**Calculated minimum direct gaps of crystals that contain arsenic**

The table lists the minimum direct gaps of 12 crystals that contain arsenic, calculated with HSE06 in VASP 6.6.1. The crystal structures were relaxed beforehand with LDA. Unlike the other columns, the mean atomic mass derives from the formula rather than from the calculations.

| crystal | structure | minimum direct gap (eV) | mean atomic mass (u) |
|---|---|---|---|
| Al2BiAs | R3m | 0.395 | 84.5 |
| AlGaIn4As6 | P3m1 | 0.763 | 83.8 |
| PtAs2 | C2/c | 1.090 | 115.0 |
| B3SbAsP | Imm2 | 1.217 | 43.3 |
| Al2SbAs | P3m1 | 1.238 | 62.7 |
| Ga6Sb2As3P | Pmm2 | 1.251 | 76.5 |
| GaIn2AsP2 | P3m1 | 1.413 | 72.7 |
| NiAs2 | C2/c | 1.538 | 69.5 |
| LiZnAs | half-Heusler | 1.897 | 49.1 |
| Al3Ga3As5P | P3m1 | 2.113 | 58.0 |
| CaBe2As2 | P-3m1 | 2.152 | 41.6 |
| AlAs | wurtzite | 2.627 | 51.0 |

A higher mean atomic mass tends to go with a smaller minimum direct gap, although not in every case. One departure from the trend concerns NiAs2 and B3SbAsP. The mean atomic mass is 69.5 u for NiAs2 and 43.3 u for B3SbAsP, while the minimum direct gap is 1.538 eV and 1.217 eV respectively, so the minimum direct gap of NiAs2 is larger. The minimum direct gap is largest for AlAs, with 2.627 eV, and smallest for Al2BiAs, with 0.395 eV.